The table below lists the density, formation energy and lattice parameter a of 18 crystals of space group P4/nmm that contain antimony, calculated with MACE-MPA-0 in MACE 0.3.16. The mean atomic mass is not a result of the calculations but follows directly from the formula.

```
crystal   density (g/cm³)  formation energy (eV/atom)  a (Å)  mean atomic mass (u)
CrSbN                 6.6                        0.48  3.332                 62.59
MoSbN                 7.4                        0.41  3.478                 77.24
TaSiSb               10.0                       -0.28  3.618                110.27
LaCuSbO               6.9                       -1.77  4.160                 85.05
SmSbTe                7.5                       -1.18  4.328                133.24
YScSb                 5.5                       -0.88  4.350                 85.21
NdSbTe                7.2                       -1.20  4.358                131.20
PrSbTe                7.0                       -1.20  4.371                130.09
YAuSb2                9.1                       -0.65  4.420                132.35
LaSbTe                6.8                       -1.31  4.426                129.42
CeAuSb2               9.6                       -0.71  4.457                145.15
MgAgSb                6.2                       -0.14  4.463                 84.64
LaPdSb2               7.7                       -0.91  4.492                122.21
LaAuSb2               9.0                       -0.78  4.523                144.85
LaMgBiSb              7.0                       -0.72  4.567                123.49
SrCu2Sb2              6.6                       -0.44  4.644                 91.65
NaMgSb                3.4                       -0.51  4.661                 56.35
KCdSb                 4.6                       -0.42  4.911                 91.09
```

On the whole, the density follows the mean atomic mass, with a higher mean atomic mass usually accompanied by a higher density. This does not hold for SmSbTe and TaSiSb. The mean atomic mass of SmSbTe is higher (133.24 u against 110.27 u), while its density is lower (7.5 g/cm³ against 10.0 g/cm³). Although its atoms are heavier, SmSbTe is the less dense of the two because they take up more room, 29.54 Å³ per atom against 18.29 Å³ for TaSiSb.